Listed below are 7 point defects in crystals that contain oxygen. Their gap between filled and empty levels and maximum atomic spin moment were calculated in VASP with HLE16. Crystal structures relaxed with HSE06 before these calculations.

| crystal | crystal structure | defect | gap between filled and empty levels (eV) | max. spin moment of an atom (μB) |
|---|---|---|---|---|
| SiO2 | I-42d | Fe-doped, cell of 24 atoms | 0.38 | 3.53 |
| Ta2O5 | C2/c | Na-doped, cell of 28 atoms | 1.02 | 1.30 |
| NbGaO4 | C2/m | 25% Zn | 0.46 | 0.67 |
| Al4Bi2O9 | Pbam | Ti-doped, cell of 30 atoms | 0.76 | 0.99 |
| MgTi2O5 | Cmcm | P-doped, cell of 48 atoms | 1.22 | 0.48 |
| CaTiO3 | Pnma | P-doped, cell of 40 atoms | 0.68 | 0.44 |
| InGaZnO4 | R3m | Mn-doped, cell of 28 atoms | 2.08 | 4.63 |

Maximum atomic spin moment is largest for Mn-doped InGaZnO4 (4.63 μB) and smallest for P-doped CaTiO3 (0.44 μB). Maximum atomic spin moment and gap between filled and empty levels show no clear relation in this table.